Results for point defects in crystals that contain selenium: maximum gap near the Fermi level, distance to the site's neighbours and change in volume per atom

The table lists maximum gap near the Fermi level, distance to the site's neighbours and change in volume per atom for 12 point defects in crystals that contain selenium, calculated with PBE+D3(BJ) in VASP.

| crystal | crystal structure | defect | max. gap near the Fermi level (eV) | mean distance to neighbours (Å) | change in volume (%) |
|---|---|---|---|---|---|
| ZrHf2Se4S2 | Cm | As-doped, cell of 27 atoms | 0.20 | 2.666 | -1.35 |
| WMo3Se2S6 | P3m1 | 16.7% P | 0.24 | 2.417 | -1.11 |
| Sb2TeSe2 | R3m | Bi-doped, cell of 35 atoms | 0.27 | 3.005 | -0.14 |
| MoSeS | P6_3mc | 12.5% I, +1.5% biaxial strain in the (0001) plane | 0.32 | 2.779 | 0.96 |
| Sb2Se3 | Pnma | 8.33% As | 0.35 | 2.741 | -0.88 |
| ZrHfSe2S2 | P3m1 | Cl-doped, +1% biaxial strain in the (0001) plane, cell of 24 atoms | 0.36 | 2.675 | 0.43 |
| W2Mo2Se3S5 | Cm | In-doped, cell of 24 atoms | 0.41 | 2.574 | 3.62 |
| WMoSe4 | P-6m2 | 25% Cl, +0.75% biaxial strain in the (0001) plane | 0.43 | 2.604 | 1.06 |
| Mo2TeSeS2 | P3m1 | Ta-doped, −3% biaxial strain in the (0001) plane, cell of 24 atoms | 0.48 | 2.390 | 0.32 |
| Mo2Se3S | P3m1 | Re-doped, cell of 24 atoms | 0.53 | 2.518 | -1.37 |
| Mo2SeS3 | Cm | 12.5% Ta | 0.57 | 2.469 | 0.58 |
| MoSe2 | P6_3/mmc | Cl-doped, cell of 24 atoms | 0.57 | 2.495 | -0.99 |

The change in volume per atom ranges from -1.37 % for Re-doped Mo2Se3S to 3.62 % for In-doped W2Mo2Se3S5. In this table, maximum gap near the Fermi level and change in volume per atom show no clear relation to each other. The mean change in volume per atom is 1.19 % for the 3 crystals that contain tungsten and -0.27 % for all other entries.